Using CP2K with LDA, we obtained the formation energy, mean nearest-neighbour distance and density of 9 crystals that contain phosphorus, listed below. Mean atomic masses are taken from the chemical formulas rather than from the calculations.

```
crystal        structure  formation energy (eV/atom)  mean nearest-neighbour distance (Å)  mean atomic mass (u)  density (g/cm³)
Ga2PN               Amm2                       0.025                               1.9764                  46.1             4.46
In5BP6                Cm                      −0.142                               2.2829                  64.2             4.84
Ni3Si5P             P3m1                      −0.331                               2.3069                  38.6             5.00
CdP2              I4_122                      −0.086                               2.3263                  58.1             4.52
Al8AsP7              R3m                      −0.618                               2.3544                  31.7             2.60
Al6AsP5             C222                      −0.612                               2.3584                  32.6             2.66
Ga3As2P             P3m1                      −0.353                               2.3841                  65.0             5.06
Ga2In4Sb3AsP2         P1                      −0.168                               2.5020                  91.7             5.55
In7SbAs5P            R3m                      −0.177                               2.6116                  95.1             5.62
```

The density ranges from 2.60 g/cm³ for Al8AsP7 to 5.62 g/cm³ for In7SbAs5P. As a general tendency, the density is higher in crystals whose mean atomic mass is higher. An exception appears for CdP2 and Ni3Si5P, where CdP2 has the higher mean atomic mass (58.1 u against 38.6 u) but a lower density (4.52 g/cm³ against 5.00 g/cm³). What makes CdP2 less dense than Ni3Si5P, even with heavier atoms, is the volume per atom, 21.3 Å³ compared with 12.8 Å³. The 3 crystals that contain indium have a mean density of 5.34 g/cm³, compared with 4.05 g/cm³ for the rest.